# Debye temperature and Young's modulus for a set of crystals that contain silver

Calculations with PET-OMAD-S in UPET 0.3.1 gave the Debye temperature and Young's modulus of 7 crystals that contain silver, which are listed here. No calculation is involved in the mean atomic mass, which is determined by the formula.

\begin{tabular}{lrrr}
\hline
crystal & elastic Debye temperature (K) & mean atomic mass (u) & Young's modulus (GPa) \\
\hline
Ag2Te (Cmce) & 119 & 114.45 & 23.79 \\
ZnCuAgSnTe4 (Aem2) & 170 & 108.24 & 40.50 \\
CdAg2SnTe3S (Cc) & 161 & 107.71 & 35.97 \\
Cs2AgBiBr6 (Fm-3m) & 139 & 106.21 & 24.79 \\
Ag2Mo3 (C2/m) & 289 & 100.72 & 136.86 \\
Na2Ag4S3 (C2/m) & 191 & 63.74 & 34.45 \\
NaLi4Ag3S4 (P-43m) & 266 & 41.88 & 45.80 \\
\hline
\end{tabular}

Ag2Mo3 shows the highest Young's modulus, 136.86 GPa, while Ag2Te shows the lowest Young's modulus, 23.79 GPa. The Young's modulus is mostly higher where the Debye temperature is higher, though not in every case. Na2Ag4S3 and ZnCuAgSnTe4 run against this tendency: Na2Ag4S3 has the higher Debye temperature (191 K against 170 K), yet its Young's modulus is lower (34.45 GPa against 40.50 GPa).